Mean nearest-neighbour distance and birefringence across crystals that contain strontium

I ran PBEsol calculations in the unnamed code for 10 crystals that contain strontium. The table gives their mean nearest-neighbour distance and birefringence.

```
crystal               mean nearest-neighbour distance (Å)  birefringence, extraordinary less ordinary index
SrCl2 (rutile)                                       2.87                                            0.0337
Ba3SrO4 (Pm-3m)                                      2.71                                            0.0000
BaSrO2 (P4/mmm)                                      2.66                                            0.0000
SrF2 (P-62m)                                         2.48                                           -0.0134
BaSrZr2O6 (I-42m)                                    2.21                                            0.0277
SrZrO3 (R3c)                                         2.16                                           -0.0337
Sr2ZrPdO6 (Fm-3m)                                    2.14                                            0.0000
BaSrCa2Nb2O9 (P-3m1)                                 2.09                                           -0.1997
SrTiO3 (R3c)                                         2.04                                           -0.0326
SrCaTi2O6 (R3)                                       1.98                                           -0.2315
```

For mean nearest-neighbour distance, SrCl2 is at the top with 2.87 Å. SrCaTi2O6 is at the bottom with 1.98 Å. Crystals with a larger mean nearest-neighbour distance mostly have a higher birefringence as well. It is a tendency, not a strict rule. Ba3SrO4 and BaSrZr2O6 go against this. Ba3SrO4 has the larger mean nearest-neighbour distance, 2.71 Å against 2.21 Å. Yet its birefringence is lower, 0.0000 against 0.0277.